Table 1 lists the band gap, lattice parameter a and density of 7 crystals with the zinc-blende structure, calculated at the r2SCAN+D4 level with VASP. Unlike the other columns, the mean atomic mass is obtained from the formula rather than from the calculations.

| crystal | mean atomic mass (u) | band gap (eV) | a (Å) | density (g/cm³) |
|---|---|---|---|---|
| HgTe | 164.1 | 0.000 | 6.55 | 7.77 |
| HgSe | 139.8 | 0.000 | 6.17 | 7.91 |
| InSe | 96.9 | 0.000 | 6.49 | 4.71 |
| ZnTe | 96.5 | 1.862 | 6.09 | 5.68 |
| CdSe | 95.7 | 1.050 | 6.12 | 5.56 |
| BSb | 66.3 | 0.854 | 5.24 | 6.12 |
| BeSe | 44.0 | 3.107 | 5.15 | 4.28 |

A larger lattice parameter a is, for most entries, accompanied by a higher mean atomic mass. One departure from this trend involves InSe and HgSe: although the lattice parameter a of InSe is larger (6.49 Å versus 6.17 Å), its mean atomic mass, 96.9 u, is lower than that of HgSe, 139.8 u. At 6.55 Å, the lattice parameter a of HgTe is the largest in the table. That of BeSe, 5.15 Å, is the smallest.